# Table of Poisson's ratio, maximum zone-centre phonon frequency without LO shift and Debye temperature for crystals of three elements

For 14 crystals of three elements I calculated the Poisson's ratio, maximum zone-centre phonon frequency without LO shift and Debye temperature with PET-OMAD-S+D3(BJ), using UPET 0.3.1, and collected the results below.

<table>
<tr><th>crystal</th><th>structure</th><th>Poisson's ratio</th><th>max. phonon at Γ, no LO shift (cm⁻¹)</th><th>elastic Debye temperature (K)</th></tr>
<tr><td>TiRhAs</td><td>half-Heusler</td><td>0.352</td><td>260.1</td><td>352</td></tr>
<tr><td>Al5InP6</td><td>Cm</td><td>0.299</td><td>452.9</td><td>444</td></tr>
<tr><td>Al2AsP</td><td>R3m</td><td>0.292</td><td>427.2</td><td>421</td></tr>
<tr><td>MgGeN2</td><td>I-42d</td><td>0.292</td><td>745.2</td><td>605</td></tr>
<tr><td>Al3AsP2</td><td>Imm2</td><td>0.292</td><td>442.9</td><td>446</td></tr>
<tr><td>Ga2AsP</td><td>P-4m2</td><td>0.276</td><td>351.9</td><td>343</td></tr>
<tr><td>TiSi3C4</td><td>P3m1</td><td>0.269</td><td>873.4</td><td>845</td></tr>
<tr><td>LuInN2</td><td>I4_1/amd</td><td>0.234</td><td>519.4</td><td>483</td></tr>
<tr><td>Be2SeS</td><td>I-42d</td><td>0.228</td><td>643.9</td><td>543</td></tr>
<tr><td>WMo2Si6</td><td>C222</td><td>0.227</td><td>429.8</td><td>613</td></tr>
<tr><td>Sc6GaN7</td><td>R-3m</td><td>0.224</td><td>676.8</td><td>819</td></tr>
<tr><td>Si7SnC8</td><td>R3m</td><td>0.204</td><td>918.8</td><td>922</td></tr>
<tr><td>Si3Ge3N8</td><td>R-3m</td><td>0.193</td><td>922.9</td><td>975</td></tr>
<tr><td>YSc4N5</td><td>Immm</td><td>0.185</td><td>660.7</td><td>834</td></tr>
</table>

There is a rough trend. A higher maximum zone-centre phonon frequency without LO shift usually comes with a higher Debye temperature. Compare LuInN2 and WMo2Si6: LuInN2 has a maximum zone-centre phonon frequency without LO shift of 519.4 cm⁻¹ and WMo2Si6 one of 429.8 cm⁻¹, so LuInN2 has the higher maximum zone-centre phonon frequency without LO shift. Its Debye temperature is lower, though: 483 K for LuInN2, 613 K for WMo2Si6. Averaged over the 4 crystals that contain arsenic, the Debye temperature is 390 K. For the rest it is 708 K.